This table contains 12 films that contain nitrogen. For each, the electron affinity, ionisation energy and band gap were calculated with PBE+D3(BJ) in CP2K 2026.2. All calculations start from structures relaxed earlier with PBE.

| crystal | crystal structure | film | electron affinity (eV) | ionisation energy (eV) | band gap (eV) |
|---|---|---|---|---|---|
| Cs2C2SN2O(100) | – | 8 Å, O at the surface | 1.1 | 5.23 | 4.145 |
| Sr2NF(11-20) | R-3m | 7.6 Å | 1.6 | 2.21 | 0.626 |
| AlBN2(11-20) | – | 9 Å, N at the surface | 2.6 | 5.01 | 2.454 |
| MgSiN2(010) | Pna2_1 | 13.0 Å | 2.6 | 5.61 | 3.010 |
| Al3B3AsN5(11-20) | – | 9 Å, As at the surface | 3.5 | 5.01 | 1.462 |
| Al3B3SbN5(11-20) | – | 9 Å, Sb at the surface | 3.6 | 4.60 | 1.043 |
| AlInSbN(11-20) | R3m | 3.9 Å | 3.7 | 5.20 | 1.471 |
| Si3N4(0001) | P6_3/m | 5.9 Å | 3.8 | 6.35 | 2.517 |
| Al2GaAsN2(100) | P2_1 | 5.2 Å | 3.9 | 5.50 | 1.577 |
| Al5P4N(100) | Imm2 | 7.5 Å | 4.2 | 5.65 | 1.501 |
| Ga2AsN(11-20) | P3m1 | 7.3 Å | 4.4 | 4.98 | 0.555 |
| ZnGeN2(100) | Pna2_1 | 8.3 Å | 4.4 | 5.55 | 1.103 |

Crystals with a higher ionisation energy tend to have a larger band gap. The tendency does not hold for ZnGeN2(100) compared with AlBN2(11-20). Although the ionisation energy of ZnGeN2(100) is higher, at 5.55 eV against 5.01 eV, its band gap of 1.103 eV is smaller than the 2.454 eV of AlBN2(11-20). The comparison of Al5P4N(100) with Cs2C2SN2O(100) gives a further exception. Although the ionisation energy of Al5P4N(100) is higher (5.65 eV against 5.23 eV), its band gap is smaller than that of Cs2C2SN2O(100) (1.501 eV against 4.145 eV). A similar ionisation energy does not imply a similar band gap: MgSiN2(010) has 5.61 eV and 3.010 eV, ZnGeN2(100) has 5.55 eV and 1.103 eV. Si3N4(0001) shows the highest ionisation energy in the table, 6.35 eV. The lowest ionisation energy, 2.21 eV, belongs to Sr2NF(11-20).